### Calculated band gap and lattice parameter a of crystals of space group Pm-3m

Collected here are the band gap and lattice parameter a of 9 crystals of space group Pm-3m, as obtained from PBEsol+D3(BJ) calculations in SIESTA 5.4.2.

| crystal | band gap (eV) | a (Å) |
|---|---|---|
| Sr3MgO4 | 2.152 | 4.9515 |
| Mg3ZnO4 | 2.441 | 4.2110 |
| Na4Br3Cl | 4.552 | 5.7493 |
| SrMg3O4 | 2.019 | 4.5430 |
| Na4BrCl3 | 5.023 | 5.5968 |
| Li8S3O | 2.996 | 5.3574 |
| Ca4TeSe3 | 1.798 | 5.9145 |
| Ca4Te3Se | 1.535 | 6.1205 |
| Mg3TeC | 0.736 | 4.4276 |

Among these crystals, the largest band gap belongs to Na4BrCl3 (5.023 eV) and the smallest band gap to Mg3TeC (0.736 eV). Judging from these values, lattice parameter a and band gap are not related in any evident manner. A mean band gap of 1.356 eV is found for the 3 crystals that contain tellurium, compared with 3.197 eV for the others.